Here the surface energy and minimum direct gap of 15 films with (110) faces are shown. Each value was calculated in GPAW 26.7.0, with PBEsol as the method.

```
crystal          crystal structure    film  surface energy (J/m²)  minimum direct gap (eV)
SrSe(110)                rock salt   8.8 Å                  0.773                      2.0
KF(110)                  rock salt   5.6 Å                  0.446                      4.5
Pb3TeSe2(110)                 P2/m  11.4 Å                  0.428                      0.4
CaHF(110)             half-Heusler   5.7 Å                  0.625                      4.2
Rb2IBr(110)                 P4/mmm  10.6 Å                  0.085                      4.0
MgSe(110)              zinc blende   6.3 Å                  0.530                      2.7
AlGa2Sb3(110)               C222_1  11.6 Å                  0.833                      0.6
YAuSn(110)            half-Heusler   4.7 Å                  1.264                      0.4
Cs2NaInCl6(110)              Fm-3m  11.1 Å                  0.200                      3.0
YScInN3(110)                  I4mm   9.3 Å                  0.980                      0.9
SnSeS(110)                    Imma   8.0 Å                  0.335                      0.7
AlInP2(110)                  I-42d   8.0 Å                  0.835                      1.7
Zn2CdS3(110)                Cmc2_1  17.5 Å                  0.455                      2.0
TaBO4(110)                I4_1/amd   6.6 Å                  1.726                      3.4
Rb2NiF6(110)                 Fm-3m   8.9 Å                  0.184                      1.4
```

No clear relation between minimum direct gap and surface energy can be seen in this table. When the mean minimum direct gap is taken separately, 3.4 eV is obtained for the 3 crystals that contain fluorine and 1.8 eV for the others.